## Table of density, lattice parameter a and formation energy for crystals of space group Fm-3m that contain oxygen

The table lists 18 crystals of space group Fm-3m that contain oxygen together with their density, lattice parameter a and formation energy, as calculated with r2SCAN in VASP 6.6.1. The mean atomic mass is not a calculated result. It follows directly from the formula.

| crystal | mean atomic mass (u) | density (g/cm³) | a (Å) | formation energy (eV/atom) |
|---|---|---|---|---|
| LiHf2BiO6 | 66.89 | 8.270 | 8.129 | -2.7278 |
| ZrTiPb2O6 | 64.95 | 8.139 | 8.093 | -2.6424 |
| Ba2AlOsO6 | 58.79 | 7.859 | 7.920 | -2.5642 |
| Ba2HfNbO6 | 64.21 | 7.563 | 8.262 | -3.4285 |
| Sr2GePbO6 | 55.11 | 7.061 | 8.033 | -2.1688 |
| Sr2ZnWO6 | 52.05 | 6.846 | 7.963 | -2.7198 |
| Sr2AlBiO6 | 50.72 | 6.695 | 7.954 | -2.5091 |
| La2TiVO6 | 47.26 | 6.472 | 7.857 | -3.4328 |
| Ba2NbSnO6 | 58.23 | 6.469 | 8.424 | -2.7595 |
| BaCaSn2O6 | 51.08 | 6.241 | 8.162 | -2.4206 |
| Ca2GaOsO6 | 43.61 | 6.234 | 7.745 | -2.2119 |
| Ca2TaBiO6 | 56.61 | 6.220 | 8.455 | -2.5065 |
| Sr2ZrGeO6 | 43.51 | 5.784 | 7.935 | -3.1007 |
| BaSrTi2O6 | 41.67 | 5.559 | 7.926 | -3.4665 |
| Sr2TiCrO6 | 37.11 | 5.326 | 7.735 | -3.0859 |
| Sr6HfO8 | 55.48 | 5.298 | 10.143 | -3.2296 |
| Sr2LaTiO6 | 45.80 | 4.986 | 8.482 | -3.0452 |
| K2NbVO6 | 31.80 | 4.475 | 7.787 | -2.5846 |

As a rough rule here, the higher the density, the higher the mean atomic mass. Sr2AlBiO6 and Ca2TaBiO6 go against this. The density of Sr2AlBiO6 is higher (6.695 g/cm³ versus 6.220 g/cm³), but its mean atomic mass, 50.72 u, is lower than the 56.61 u of Ca2TaBiO6. Ca2TaBiO6 has the heavier atoms, yet it is the less dense of the two. The reason is that its atoms take up more room, with a volume per atom of 15.112 Å³ against 12.580 Å³ for Sr2AlBiO6. A further exception is La2TiVO6 compared with Sr6HfO8. Although the density of La2TiVO6 is higher (6.472 g/cm³ versus 5.298 g/cm³), its mean atomic mass is lower (47.26 u versus 55.48 u). In Sr6HfO8 the atoms are heavier than in La2TiVO6, but they also take up more space, 17.390 Å³ versus 12.126 Å³ per atom. Because density is mass divided by volume, this larger volume is what makes Sr6HfO8 the less dense one.